PBEsol calculations in Quantum ESPRESSO 7.5 gave the distance to the site's neighbours, change in volume per atom and density of states near the Fermi level listed here for 12 point defects in crystals that contain vanadium.

```
crystal   crystal structure                                           defect  mean distance to neighbours (Å)  change in volume (%)  DOS within 0.4 eV of the Fermi level (states/eV per atom)
TaVC2                  R-3m                                            25% W                            2.151                   1.9                                                      0.402
VNi2                   Immm  20% Nb, −0.5% biaxial strain in the (100) plane                            2.551                   2.3                                                      0.846
V2SiC                  R-3m                                            25% N                            1.974                  -0.5                                                      0.925
V2PC               P6_3/mmc                                         6.25% Cr                            2.007                  -0.4                                                      0.499
V5SiB2               I4/mcm                                            25% C                            1.885                  -1.5                                                      0.390
V2Co3Si4              P-3m1                                         16.7% Pd                            2.473                   3.4                                                      0.594
Ti2VN3               I4/mmm                       Co-doped, cell of 30 atoms                            2.087                   0.0                                                      0.559
V2AlO4                 Imma                       Mn-doped, cell of 28 atoms                            2.085                   0.4                                                      0.488
TaVC                  P-3m1                       Mo-doped, cell of 24 atoms                            2.095                   0.7                                                      0.448
VWC2                   Pmm2                                         12.5% Cr                            2.100                  -0.6                                                      0.564
Hf2NbVC4               Pmmm                                            25% N                            2.208                  -1.3                                                      0.463
Ta2VN3                  P-6                                           25% Hf                            2.174                   1.7                                                      0.188
```

Sorting by density of states near the Fermi level gives no clear order in change in volume per atom. The 3 crystals that contain tantalum average 0.346 states/eV per atom in density of states near the Fermi level, the others 0.592 states/eV per atom. At the extremes of density of states near the Fermi level stand V2SiC with 25% N with 0.925 states/eV per atom and Ta2VN3 with 25% Hf with 0.188 states/eV per atom.